### Crystals of space group P-3m1 compared by densities of states near the Fermi level

Below are 7 crystals of space group P-3m1. Their densities of states near the Fermi level were calculated using PBE as implemented in Quantum ESPRESSO. The geometries used here come from an earlier relaxation with PBEsol. Unlike the other columns, the mean atomic mass comes straight from the formula rather than from the calculations.

| crystal | DOS within 0.2 eV of the Fermi level (states/eV per atom) | mean atomic mass (u) |
|---|---|---|
| VCo2Si6 | 0.380 | 37.48 |
| CoPt2Si6 | 0.179 | 68.62 |
| FeCo2Si6 | 0.520 | 38.02 |
| In4Au3Sn2 | 0.345 | 143.07 |
| CoNi2Si6 | 0.173 | 38.31 |
| CoPd2Si6 | 0.194 | 48.92 |
| RhRu2 | 0.984 | 101.68 |

- RhRu2 has the highest density of states near the Fermi level in the table (0.984 states/eV per atom), and CoNi2Si6 the lowest density of states near the Fermi level (0.173 states/eV per atom).
- Across these crystals, the mean atomic mass shows no clear trend with the density of states near the Fermi level.
- The series CoNi2Si6 0.173 states/eV per atom, CoPd2Si6 0.194 states/eV per atom, CoPt2Si6 0.179 states/eV per atom changes one element down a group, but the density of states near the Fermi level neither rises nor falls throughout.